Calculated mean nearest-neighbour distance and formation energy for a set of crystals of two elements

Here are the calculated mean nearest-neighbour distance and formation energy for 10 crystals of two elements, obtained with PET-OMat-S in UPET 0.3.1. The mean atomic masses are taken from the formulas and were not calculated.

| crystal | mean nearest-neighbour distance (Å) | formation energy (eV/atom) | mean atomic mass (u) |
|---|---|---|---|
| YB4 (P4/mbm) | 1.9009 | -0.586 | 26.4 |
| NiCu5 (R-3m) | 2.3676 | 0.413 | 62.7 |
| RuSi (P2_13) | 2.3828 | -0.620 | 64.6 |
| GaNi (CsCl type) | 2.5224 | -0.353 | 64.2 |
| Al3Ir5 (Cmmm) | 2.6185 | -0.600 | 130.3 |
| HfSi (P6_3/mmc) | 2.6326 | -0.150 | 103.3 |
| Al5Ni (P2/m) | 2.6371 | -0.145 | 32.3 |
| AlPt3 (P4/mbm) | 2.6450 | -0.704 | 153.1 |
| PtSi (CsCl type) | 2.6629 | -0.213 | 111.6 |
| AgRe (CsCl type) | 2.7375 | 1.204 | 147.0 |

As a tendency, a higher mean atomic mass goes with a larger mean nearest-neighbour distance. Compare RuSi with Al5Ni: mean atomic mass 64.6 u against 32.3 u, mean nearest-neighbour distance 2.3828 Å against 2.6371 Å. The mean atomic mass of RuSi is higher, and still its mean nearest-neighbour distance is smaller. The mean nearest-neighbour distance is largest for AgRe (2.7375 Å) and smallest for YB4 (1.9009 Å).